The following entries cover 8 crystals that contain nitrogen. Their formation energy and mean nearest-neighbour distance are calculated values, obtained with PBE in Quantum ESPRESSO. Mean atomic masses are derived from the formulae, not from the calculations.

\begin{tabular}{lrrrr}
\hline
crystal & structure & formation energy (eV/atom) & mean atomic mass (u) & mean nearest-neighbour distance (Å) \\
\hline
TiW4CN4 & P3m1 & -0.3656 & 85.13 & 2.176 \\
HfNbCN & R3m & -1.1383 & 74.35 & 2.247 \\
TaMo3N4 & P2/m & -0.5620 & 65.60 & 2.190 \\
WMo7N8 & Cm & -0.4070 & 60.47 & 2.153 \\
HfTi3CN3 & R3m & -1.5275 & 47.02 & 2.162 \\
HfTi3VN5 & R3m & -1.5587 & 44.31 & 2.132 \\
KTiCuN2 & P-4m2 & -0.5628 & 35.70 & 2.189 \\
ZrSiN2O & Cc & -1.8003 & 32.66 & 1.740 \\
\hline
\end{tabular}

On the whole, the mean atomic mass is higher where the formation energy is higher. The tendency does not hold for WMo7N8 and HfNbCN. With a formation energy of −0.4070 eV/atom, WMo7N8 exceeds HfNbCN (−1.1383 eV/atom), while its mean atomic mass of 60.47 u is lower than the 74.35 u of HfNbCN. KTiCuN2 and HfTi3CN3 also depart from the tendency: KTiCuN2 has the higher formation energy (−0.5628 eV/atom against −1.5275 eV/atom), yet its mean atomic mass of 35.70 u is lower than the 47.02 u of HfTi3CN3. A mean formation energy of −1.4082 eV/atom is found for the 3 crystals that contain hafnium, and one of −0.7395 eV/atom for the remainder. With a formation energy of −0.5620 eV/atom, TaMo3N4 nearly matches KTiCuN2 (−0.5628 eV/atom). Its mean atomic mass of 65.60 u, however, is clearly different from the 35.70 u of KTiCuN2.